# Bulk modulus and basal-plane phonon-limited hole mobility at 300 K across a set of crystals with the wurtzite structure

The following table summarises calculated bulk modulus and basal-plane phonon-limited hole mobility at 300 K for 9 crystals with the wurtzite structure, obtained with PBEsol in Quantum ESPRESSO. The mobility also draws on other calculations: HSE06 bands from VASP, and GGA electron–phonon couplings from Quantum ESPRESSO.

<table>
<tr><th>crystal</th><th>bulk modulus (GPa)</th><th>basal-plane phonon-limited hole mobility at 300 K (cm²/(V s))</th></tr>
<tr><td>MgS</td><td>58</td><td>8.14</td></tr>
<tr><td>MgSe</td><td>48</td><td>11.75</td></tr>
<tr><td>CdSe</td><td>52</td><td>45.07</td></tr>
<tr><td>ZnS</td><td>80</td><td>46.13</td></tr>
<tr><td>AlP</td><td>87</td><td>110.40</td></tr>
<tr><td>SiC</td><td>221</td><td>140.01</td></tr>
<tr><td>GaP</td><td>85</td><td>267.80</td></tr>
<tr><td>AlAs</td><td>72</td><td>293.01</td></tr>
<tr><td>BN</td><td>385</td><td>552.81</td></tr>
</table>

Of the crystals listed, BN has the highest bulk modulus (385 GPa), while the lowest bulk modulus belongs to MgSe (48 GPa). On the whole, the bulk modulus follows the basal-plane phonon-limited hole mobility at 300 K, with crystals of higher basal-plane phonon-limited hole mobility at 300 K mostly showing a higher bulk modulus. The trend does not hold for every pair. For AlAs the basal-plane phonon-limited hole mobility at 300 K is 293.01 cm²/(V s), higher than the 110.40 cm²/(V s) of AlP, but the bulk modulus of AlAs is 72 GPa, which is lower than the 87 GPa found for AlP.